## Status of the ionisation energy, electron affinity and minimum direct gap calculations for films that contain zinc

Below are the ionisation energy, electron affinity and minimum direct gap for 6 films that contain zinc. I obtained every value from PBEsol calculations run in CP2K 2026.2. For the structures I used geometries previously relaxed with PBE.

| crystal | crystal structure | film | ionisation energy (eV) | electron affinity (eV) | minimum direct gap (eV) |
|---|---|---|---|---|---|
| MgZnSe2(11-20) | P3m1 | 6.2 Å | 5.958 | 3.59 | 2.37 |
| MgZn4S5(11-20) | – | 8 Å, S at the surface | 6.184 | 3.64 | 2.54 |
| Mg5ZnO6(100) | C2/m | 6.4 Å | 5.204 | 2.31 | 3.04 |
| MgZnCd2S2O2(110) | Amm2 | 8.7 Å | 5.595 | 4.43 | 1.17 |
| ZnGeN2(11-20) | R3m | 8.1 Å | 5.559 | 5.16 | 0.42 |
| ZnSnO3(0001) | R-3 | 9.5 Å | 7.054 | 5.23 | 1.85 |

As far as I can see, the minimum direct gap tends to run against the electron affinity: where the electron affinity is larger, the minimum direct gap is usually smaller. The trend fails for MgZn4S5(11-20) and MgZnSe2(11-20). MgZn4S5(11-20) leads in electron affinity, 3.64 eV to 3.59 eV, and yet its minimum direct gap of 2.54 eV is larger than the 2.37 eV of MgZnSe2(11-20). Among these results, ZnGeN2(11-20) has the smallest minimum direct gap (0.42 eV) and Mg5ZnO6(100) the largest minimum direct gap (3.04 eV).